### The mean nearest-neighbour distance and surface energy of films that contain germanium

Below you will find 14 films that contain germanium, each with its mean nearest-neighbour distance and surface energy. These numbers were calculated, not measured: the method is CHGNet 0.3.0, and the program is the chgnet package.

| crystal | crystal structure | film | mean nearest-neighbour distance (Å) | surface energy (J/m²) |
|---|---|---|---|---|
| GeSe2(110) | Pa-3 | 7.2 Å | 2.47 | 0.1 |
| GePb(110) | zinc blende | 6.8 Å | 2.82 | 0.3 |
| GeSn3C2(11-20) | P3m1 | 5.7 Å | 2.08 | 0.4 |
| Si4GePb(11-20) | P3m1 | 6.1 Å | 2.41 | 0.5 |
| GeSn2C(100) | Pmn2_1 | 5.8 Å | 2.29 | 0.6 |
| PdGe(010) | Pnma | 5.4 Å | 2.52 | 0.6 |
| TiSiGe(110) | F222 | 6.3 Å | 2.43 | 0.7 |
| NbGe2(0001) | P6_222 | 4.5 Å | 2.66 | 0.7 |
| TaGe2(0001) | P6_222 | 13.6 Å | 2.67 | 0.7 |
| PtIrSiGe(010) | P2_1/m | 7.2 Å | 2.40 | 0.8 |
| RhGe(001) | Pnma | 9.7 Å | 2.49 | 0.8 |
| MnNi2Ge(110) | Heusler | 8.2 Å | 2.44 | 0.8 |
| LaCo2Ge2(101) | I4/mmm | 11.4 Å | 2.46 | 0.9 |
| Si2GeN4(010) | P2_1/m | 7.4 Å | 1.72 | 1.9 |

The mean nearest-neighbour distance runs from 1.72 Å for Si2GeN4(010) up to 2.82 Å for GePb(110). In this table, the surface energy and the mean nearest-neighbour distance are not related in any clear way.